Here are effective electron mass and effective hole mass for 13 crystals that contain sulfur. All values come from PBEsol calculations run in SIESTA.

| crystal | electron mass (mₑ) | hole mass (mₑ) |
|---|---|---|
| Li3VS4 (P-43m) | 2.129 | 1.70 |
| BaNa4S2Br2 (P4/mmm) | 0.329 | 1.54 |
| LaPS4 (I-4) | 0.412 | 0.82 |
| Mg4SnSe3S2 (R-3m) | 0.300 | 0.73 |
| In2S3 (Cc) | 0.202 | 0.64 |
| GaInS2 (Pmn2_1) | 0.257 | 0.47 |
| AuBiS2 (P-6m2) | 0.405 | 0.47 |
| MgCdSeS (R3m) | 0.160 | 0.40 |
| GaCuS2 (I-42d) | 0.146 | 0.37 |
| AgGaS2 (I-42d) | 0.142 | 0.37 |
| CdZnS2 (P-4m2) | 0.145 | 0.33 |
| ZnCdSeS (Pmm2) | 0.106 | 0.25 |
| AgAuS (Cmcm) | 0.127 | 0.14 |

Li3VS4 comes out with the largest effective hole mass, 1.70 mₑ. The smallest effective hole mass belongs to AgAuS, at 0.14 mₑ. There is a general tendency for a larger effective hole mass to come with a larger effective electron mass. Mg4SnSe3S2 and AuBiS2 don't fit this. The effective hole mass of Mg4SnSe3S2 is larger (0.73 mₑ vs. 0.47 mₑ), but its effective electron mass of 0.300 mₑ is smaller than the 0.405 mₑ of AuBiS2. Calculations of this kind don't show whether all of these crystals can be made, and some exist only on paper.